### Crystals of three elements: mean nearest-neighbour distance and elastic constant C44

SIESTA 5.4.2 was used with vdW-DF-C09 to calculate mean nearest-neighbour distance and elastic constant C44. The calculations cover 8 crystals of three elements. The table below gives the results.

```
crystal          structure  mean nearest-neighbour distance (Å)  C44 (GPa)
YGaO3     cubic perovskite                               2.0632     101.74
Sr2SiO4             I4/mmm                               2.0296      73.83
LiZnP         half-Heusler                               2.4749      60.27
InCu2Ag              F-43m                               2.7017      58.63
Sr2PbO4             I4/mmm                               2.2045      47.74
Ge3Te2Se              P3m1                               2.8219      42.96
LiMg2Ga            Heusler                               2.8807      40.11
Ag2PbS2              P-3m1                               2.6935      32.55
```

The mean nearest-neighbour distance and the elastic constant C44 mostly move in opposite directions. Where the mean nearest-neighbour distance is larger, the elastic constant C44 is usually lower. The tendency does not hold for every pair. For Ge3Te2Se, the mean nearest-neighbour distance is larger than for Ag2PbS2 (2.8219 Å and 2.6935 Å), but the elastic constant C44 is higher (42.96 GPa and 32.55 GPa).

Consider the 3 crystals that contain oxygen. Their elastic constant C44 averages 74.44 GPa. The remaining crystals average 46.90 GPa. For YGaO3, the elastic constant C44 is 101.74 GPa. No other crystal in the table reaches this value. At the other end, Ag2PbS2 has the lowest elastic constant C44, 32.55 GPa. YGaO3 and Sr2SiO4 have nearly the same mean nearest-neighbour distance, 2.0632 Å and 2.0296 Å. Their elastic constant C44 differs clearly, with 101.74 GPa for YGaO3 and 73.83 GPa for Sr2SiO4.